## Minimum direct gaps calculated for crystals that contain zinc

Using FLEUR, the minimum direct gaps were calculated at the revPBE level for 11 crystals that contain zinc, and the values are summarised in the following table. All calculations were carried out on structures relaxed beforehand with PBE. It should be borne in mind that the mean atomic mass is determined by the formula and not by the calculations.

```
crystal     structure  minimum direct gap (eV)  mean atomic mass (u)
Mg3ZnO4         Pm-3m                     3.26                  25.3
Mg6ZnCdO8      P4/mmm                     2.93                  28.2
Y2ZnO4            R3m                     2.42                  43.9
ZnS            P6_3mc                     2.17                  48.7
ZnCd2S3         I-4m2                     1.38                  64.4
ZnIn2O4        spinel                     1.27                  51.3
CaZnO2          P-6m2                     1.21                  34.4
ZnCdTe2           R3m                     0.73                 108.2
BaZnAsF        P4/nmm                     0.33                  74.2
ZnHgSeS          P3m1                     0.29                  94.3
Zn3HgSe2S2       P3m1                     0.25                  77.3
```

- Values of the minimum direct gap range from 0.25 eV for Zn3HgSe2S2 to 3.26 eV for Mg3ZnO4.
- Broadly speaking, the minimum direct gap and the mean atomic mass move in opposite directions: where the former is larger, the latter is usually lower.
- The comparison of ZnS with CaZnO2 runs counter to this trend. Although ZnS has the larger minimum direct gap of the two (2.17 eV against 1.21 eV), its mean atomic mass is higher (48.7 u against 34.4 u).
- The mean minimum direct gap is 2.22 eV for the 5 crystals that contain oxygen and 0.86 eV for those that do not.

Calculations of this kind do not show whether all of these crystals can be made, and some of them exist only on paper.